**Computed density of states near the Fermi level and work function for films with (11-20) faces**

For 14 films with (11-20) faces, the density of states near the Fermi level and work function were computed with PBE using VASP, and the results are given in the table. The crystal structures were relaxed beforehand with PBEsol.

| crystal | crystal structure | film | DOS within 0.2 eV of the Fermi level (states/eV per atom) | work function (eV) |
|---|---|---|---|---|
| Ti(11-20) | P6/mmm | 9.0 Å | 1.5 | 4.39 |
| AlCu(11-20) | WC type | 13.8 Å | 0.2 | 4.11 |
| VSiC2(11-20) | R3m | 9.3 Å | 0.4 | 4.45 |
| TiS(11-20) | WC type | 11.3 Å | 0.8 | 3.52 |
| LiNiSO(11-20) | P3m1 | 6.0 Å | 0.5 | 4.96 |
| NiSe(11-20) | R3m | 14.8 Å | 0.5 | 4.89 |
| NiRu2(11-20) | P-3m1 | 3.9 Å | 1.4 | 4.34 |
| CoRh(11-20) | R-3m | 9.1 Å | 1.5 | 4.46 |
| YB2(11-20) | P6/mmm | 8.2 Å | 0.4 | 3.01 |
| CdCuS2(11-20) | P3m1 | 7.6 Å | 0.5 | 5.68 |
| Al2NiCuPt(11-20) | P3m1 | 8.1 Å | 0.5 | 4.65 |
| NbSiC2(11-20) | R3m | 9.6 Å | 0.3 | 3.93 |
| Co2AsI(11-20) | P-6m2 | 5.4 Å | 0.8 | 4.79 |
| Ta2C(11-20) | CdI2 type | 4.6 Å | 0.8 | 3.65 |

Of the crystals listed, CdCuS2(11-20) has the largest work function, at 5.68 eV, and YB2(11-20) has the smallest, at 3.01 eV. For the crystals listed, the density of states near the Fermi level varies without any clear dependence on the work function. The 3 crystals that contain copper have a mean work function of 4.81 eV, compared with 4.22 eV for the rest. A similar work function, 4.39 eV for Ti(11-20) and 4.45 eV for VSiC2(11-20), does not imply a similar density of states near the Fermi level here, since the values are 1.5 states/eV per atom and 0.4 states/eV per atom.